Crystals that contain zinc: volume per atom and bulk modulus

The table holds calculated volume per atom and bulk modulus. It covers 11 crystals that contain zinc. The calculations used MACE-MPA-0 in MACE 0.3.16.

| crystal | structure | volume per atom (Å³) | bulk modulus (GPa) |
|---|---|---|---|
| CaZn5CdNi5 | P3m1 | 15.0 | 87.8 |
| LaCeZn17 | R3m | 16.6 | 80.2 |
| ZnHgS2 | R3m | 23.5 | 57.1 |
| MgZn6O7 | C2/m | 10.1 | 176.3 |
| SrTaZn4Sb4 | P2/m | 23.0 | 61.7 |
| ZnCr2Ni3 | P4/mmm | 11.5 | 165.9 |
| SrCa3Zn2N4 | Amm2 | 17.1 | 78.4 |
| Zn2CdTe3 | Cmc2_1 | 32.0 | 42.6 |
| MgZn4CdSe6 | C2 | 25.3 | 50.5 |
| K4ZnCd3O6 | P1 | 18.4 | 49.1 |
| ZnS | zinc blende | 20.2 | 70.9 |

MgZn6O7 has the highest bulk modulus in the table, 176.3 GPa. Zn2CdTe3 has the lowest bulk modulus, 42.6 GPa. As a rule, the bulk modulus is lower where the volume per atom is larger. The rule is not strict. Not every pair fits. For ZnHgS2 the volume per atom is 23.5 Å³ and the bulk modulus is 57.1 GPa. For K4ZnCd3O6 they are 18.4 Å³ and 49.1 GPa. The bulk modulus of ZnHgS2 is higher, although its volume per atom is larger.